Calculated change in volume per atom and distance to the site's neighbours of point defects in crystals that contain silicon

We calculated the change in volume per atom and distance to the site's neighbours of 7 point defects in crystals that contain silicon with PBEsol, using VASP, and collected the results in the table.

| crystal | crystal structure | defect | change in volume (%) | mean distance to neighbours (Å) |
|---|---|---|---|---|
| SiC | R3m | 4.17% Al | 0.7 | 1.98 |
| Si | R-3m | 3.12% P, −2% biaxial strain in the (111) plane | −0.1 | 2.31 |
| BaSi2 | P4_332 | Sr-doped, cell of 24 atoms | −0.9 | 3.31 |
| Co4Si3Ge | R3 | 6.25% Ni | 0.2 | 2.55 |
| SiSn | P3m1 | 16.7% Al | 1.6 | 2.67 |
| Ni3Si | P4/mmm | 12.5% Sb, +2% biaxial strain in the (001) plane | 1.8 | 2.55 |
| Si5Ge7 | R3 | 7.14% N | −5.0 | 2.06 |

In this table, distance to the site's neighbours and change in volume per atom show no clear relation. The distance to the site's neighbours ranges from 1.98 Å for SiC with 4.17% Al up to 3.31 Å for Sr-doped BaSi2.